The table lists the calculated ionisation energy and minimum direct gap of 10 films that contain aluminium, obtained with WC in GPAW. The crystal structures were relaxed beforehand with PBE.

```
crystal            crystal structure    film  ionisation energy (eV)  minimum direct gap (eV)
TaAlO4(001)                     C2/m   6.2 Å                    6.88                     4.26
LiAlO2(001)                 P4_12_12   6.3 Å                    6.34                     3.82
AlGaO3(0001)                     R-3   8.9 Å                    6.67                     3.47
GaAlN2(11-20)                    R3m   9.5 Å                    5.75                     2.08
AlGaInP3(11-20)                 P3m1   4.0 Å                    5.75                     2.01
Al6As5P(10-10)                  P31m  18.1 Å                    5.24                     1.63
Ga3AlN4(11-20)                  P3m1   4.8 Å                    5.57                     1.36
Al3SbAs2(11-20)                 P3m1   8.3 Å                    5.01                     1.18
AlGaPN(11-20)                    R3m   5.3 Å                    5.30                     0.80
Al2InSb2As(11-20)               P3m1   6.6 Å                    4.99                     0.34
```

Of the crystals listed, TaAlO4(001) has the largest minimum direct gap (4.26 eV) and Al2InSb2As(11-20) the smallest minimum direct gap (0.34 eV). Ionisation energy and minimum direct gap tend to rise together, a higher ionisation energy mostly going with a larger minimum direct gap. AlGaO3(0001) departs from this: its ionisation energy is higher than that of LiAlO2(001) (6.67 eV against 6.34 eV), yet its minimum direct gap is smaller (3.47 eV against 3.82 eV). Crystals that contain oxygen, 3 in number, average a minimum direct gap of 3.85 eV, the others 1.34 eV.